Calculated density, longitudinal speed of sound and shear modulus of crystals of space group P-4m2 that contain selenium

For 10 crystals of space group P-4m2 that contain selenium, the density, longitudinal speed of sound and shear modulus were calculated with PET-OMat-S, using UPET, and the results are collected in the following table.

```
crystal      density (g/cm³)  longitudinal speed of sound (km/s)  shear modulus (GPa)
Al3CuAs2Se2            4.110                                 5.2                 34.0
MgZn3Se4               4.556                                 4.3                 23.9
Zn3HgSe4               5.851                                 3.8                 23.3
Zn2TeSe                5.275                                 3.9                 23.2
ZnHgSe2                6.508                                 3.4                 19.3
GaAgSe2                5.402                                 3.7                 18.0
Mg2SeS                 2.654                                 5.2                 17.0
MgHgSe2                5.512                                 3.4                 15.2
Hg2TeSe                7.452                                 2.7                 14.1
MgMnSe2                3.749                                 4.1                 13.2
```

The 4 crystals that contain mercury have a mean longitudinal speed of sound of 3.3 km/s, whereas the mean for the others is 4.4 km/s. A tendency can be seen in the table: where the longitudinal speed of sound is higher, the density is usually lower. An exception to this is found in Al3CuAs2Se2 and MgMnSe2. The longitudinal speed of sound of Al3CuAs2Se2 is higher (5.2 km/s against 4.1 km/s), yet its density is higher, at 4.110 g/cm³ compared with 3.749 g/cm³.